# Crystals that contain indium: calculated shear modulus and transverse speed of sound

In this example we consider 10 crystals that contain indium. For each of them the shear modulus and transverse speed of sound were calculated at the SevenNet-l3i5+D3(BJ) level using SevenNet, and the results are collected in the following table.

```
crystal,shear modulus (GPa),transverse speed of sound (km/s)
Na2InH4IO4 (P4/nmm),12.60,1.9
AlIn3Sb4 (Cm),12.79,1.5
GaIn3N4 (P-43m),55.76,2.9
ScIn3O6 (R32),61.63,3.1
ScIn3O6 (R-3),62.97,3.2
AlGa2InO6 (P-3m1),68.64,3.4
AlInO3 (R3c),97.26,4.0
ScInN2 (C2/m),99.55,3.9
Al3InO6 (R3),110.92,4.7
Sc3AlInN5 (Cm),117.81,4.7
```

Broadly speaking, the shear modulus increases with the transverse speed of sound in this set, so that a higher transverse speed of sound generally means a higher shear modulus. The tendency does not hold for every pair. Compare Na2InH4IO4 and AlIn3Sb4: Na2InH4IO4 has the higher transverse speed of sound (1.9 km/s against 1.5 km/s), while its shear modulus is lower (12.60 GPa against 12.79 GPa). Of the crystals in the table, Sc3AlInN5 has the highest shear modulus, 117.81 GPa, and Na2InH4IO4 has the lowest, 12.60 GPa.